Point defects in crystals that contain silicon: defect formation energy, maximum shift of a host atom and outward shift of the neighbours

This table collects calculated defect formation energy, maximum shift of a host atom and outward shift of the neighbours for 19 point defects in crystals that contain silicon. The calculations were carried out in UPET with PET-OMAD-S.

| crystal | crystal structure | defect | defect formation energy (eV) | max. shift of a host atom (Å) | mean outward shift of neighbours (Å) |
|---|---|---|---|---|---|
| Si5Ge2C | I-4 | Ge-on-C antisite, cell of 32 atoms | 0.511 | 0.36 | 0.359 |
| SiPbC2 | R3m | Pb-on-Si antisite, −1% biaxial strain in the (0001) plane, cell of 28 atoms | 2.500 | 0.30 | 0.305 |
| Si5PbC6 | Pm | Si-on-C antisite (site 3 of 6), cell of 24 atoms | 3.409 | 0.27 | 0.231 |
| Si2Sn | C2/m | Sn-on-Si antisite (next to 3 Si and 1 Sn), cell of 36 atoms | 0.314 | 0.18 | 0.173 |
| Si7Sn | P-4m2 | Sn-on-Si antisite (site 1 of 4), cell of 32 atoms | -0.088 | 0.19 | 0.166 |
| NbSiC2 | R3m | Nb-on-Si antisite, cell of 28 atoms | 0.362 | 0.16 | 0.147 |
| HfPtSi2 | Pmc2_1 | Si-on-Pt antisite, cell of 32 atoms | 2.013 | 0.10 | 0.049 |
| Si | I4_1/amd | Si vacancy, cell of 31 atoms | 1.153 | 0.12 | 0.038 |
| Si7Ge | Cm | Ge-on-Si antisite (site 3 of 7), cell of 32 atoms | 0.037 | 0.04 | 0.035 |
| SrHfRu2Si2 | P4mm | Si-on-Ru antisite, cell of 24 atoms | 1.331 | 0.15 | 0.003 |
| Ti3IrSi4 | Pm | Si-on-Ir antisite, cell of 32 atoms | 2.491 | 0.27 | 0.001 |
| Ti3WSi4 | Pmm2 | Si-on-W antisite, cell of 32 atoms | 0.404 | 0.16 | -0.016 |
| Zr2TaCo2Si3 | Cmc2_1 | Si vacancy (site 3 of 3), cell of 47 atoms | 3.988 | 0.18 | -0.021 |
| Si2Ge2SnC | P3m1 | Si-on-Ge antisite (3-fold site), −2% biaxial strain in the (0001) plane, cell of 54 atoms | -0.049 | 0.03 | -0.029 |
| ZrHfTa2Si4 | Pmm2 | Ta-on-Zr antisite, cell of 32 atoms | 0.339 | 0.07 | -0.038 |
| SiGeSe2S2 | C2 | S-on-Se antisite, cell of 30 atoms | -0.270 | 0.08 | -0.043 |
| Ti7NiSi8 | Cm | Ti vacancy (site 4 of 5), cell of 31 atoms | 3.037 | 0.30 | -0.142 |
| ScHfSi | P6_3/mmc | Sc vacancy, cell of 35 atoms | 2.163 | 0.27 | -0.143 |
| Si2GeC | R3m | C-on-Ge antisite, cell of 28 atoms | -0.781 | 0.33 | -0.320 |

In this table there is no clear relationship between the outward shift of the neighbours and the defect formation energy. The Ge-on-C antisite in Si5Ge2C comes out with the largest outward shift of the neighbours in the table, 0.359 Å, whilst the C-on-Ge antisite in Si2GeC has the smallest outward shift of the neighbours, -0.320 Å.

The defects are neutral, and their energies are given for atoms exchanged with the pure elements.